A table of formation energy and mean nearest-neighbour distance for crystals that contain cobalt

For 9 crystals that contain cobalt I computed the formation energy and mean nearest-neighbour distance with PBEsol in GPAW. The table gives the results.

| crystal | formation energy (eV/atom) | mean nearest-neighbour distance (Å) |
|---|---|---|
| HfCo6Ge6 (P6/mmm) | -0.39 | 2.429 |
| ZnCo2C (Heusler) | 0.87 | 2.305 |
| Li4CoF7 (F-43m) | -2.48 | 1.860 |
| Co4PtGe (P-6m2) | 0.01 | 2.386 |
| TaCo3 (R-3m) | -0.27 | 2.465 |
| CoNi2PdGe4 (Pm) | -0.38 | 2.351 |
| CoNi2Pd (F-43m) | 0.17 | 2.482 |
| TiCo8W3 (P-4m2) | -0.09 | 2.437 |
| ScHfCo4 (F-43m) | -0.39 | 2.526 |

Of all entries, ScHfCo4 shows the largest mean nearest-neighbour distance, at 2.526 Å, while the smallest mean nearest-neighbour distance belongs to Li4CoF7, at 1.860 Å. Knowing the formation energy of a crystal here says little about its mean nearest-neighbour distance.